Calculations with r2SCAN+rVV10 in the unnamed code gave the change in volume per atom, substitution energy and distance to the site's neighbours of the 12 copper-doped crystals shown below.

| crystal | crystal structure | defect | change in volume (%) | substitution energy (eV) | mean distance to neighbours (Å) |
|---|---|---|---|---|---|
| InSe | R3m | Cu-doped, cell of 28 atoms | -4.75 | 3.60 | 2.7194 |
| CdAg2SiS4 | Pmn2_1 | Cu-doped, cell of 32 atoms | -2.69 | 1.44 | 2.3048 |
| HfS2 | CdI2 type | Cu-doped, cell of 27 atoms | -2.58 | 7.08 | 2.4524 |
| Au | fcc | Cu-doped, cell of 27 atoms | -1.11 | -0.01 | 2.8446 |
| Ag | fcc | Cu-doped, cell of 27 atoms | -1.11 | 0.43 | 2.8383 |
| CoPtO2 | R-3m | Cu-doped, cell of 28 atoms | -0.70 | 0.14 | 1.9506 |
| MgGeAs2 | I-42d | Cu-doped, cell of 40 atoms | -0.52 | 2.25 | 2.3476 |
| Nb3Pt | Pm-3n | Cu-doped, cell of 32 atoms | -0.44 | 1.89 | 2.8422 |
| RuSi | CsCl type | Cu-doped, cell of 32 atoms | -0.04 | 2.70 | 2.4994 |
| Hf3N4 | I-43d | Cu-doped, cell of 28 atoms | 0.00 | 7.97 | 2.3516 |
| AlNi | R-3m | Cu-doped, +1.6% biaxial strain in the (0001) plane, cell of 32 atoms | 0.50 | 0.51 | 2.6472 |
| CoSi | P2_13 | Cu-doped, cell of 32 atoms | 0.93 | 1.68 | 2.5387 |

The data give no clear trend of distance to the site's neighbours with substitution energy. No crystal in the table exceeds the distance to the site's neighbours of Cu-doped Au, which is 2.8446 Å. None falls below that of Cu-doped CoPtO2, which is 1.9506 Å.

All defects are taken as neutral, and their energies are for atoms exchanged with the pure elements.